For 9 crystals that contain lithium, the density and volume per atom were calculated with SCAN+rVV10, using VASP, and are collected in the table.

| crystal | structure | density (g/cm³) | volume per atom (Å³) |
|---|---|---|---|
| Li8Al3GaRh4 | P-43m | 5.0 | 12.880 |
| LiAlO2 | I4_1/amd | 3.6 | 7.668 |
| Li2HfF6 | P-31m | 5.4 | 10.457 |
| Li2AlRh | F-43m | 4.6 | 12.925 |
| Li2NbF6 | P-31m | 3.9 | 10.365 |
| LiNbSe3 | R3c | 5.1 | 22.055 |
| Li2MgSiSe3S | Cm | 3.1 | 22.091 |
| LiScO2 | I4_1/amd | 3.5 | 10.035 |
| LiInO2 | I4_1/amd | 6.0 | 10.720 |

No consistent tendency links the volume per atom to the density among the listed crystals. Densities are calculated by dividing the mean atomic mass, in u, by the volume per atom, in Å³, and multiplying by 1.6605 for g/cm³. A similar density, 5.0 g/cm³ for Li8Al3GaRh4 and 5.1 g/cm³ for LiNbSe3, is accompanied by a clearly different volume per atom: 12.880 Å³ and 22.055 Å³ respectively. LiInO2 shows the highest density of the table and Li2MgSiSe3S the lowest.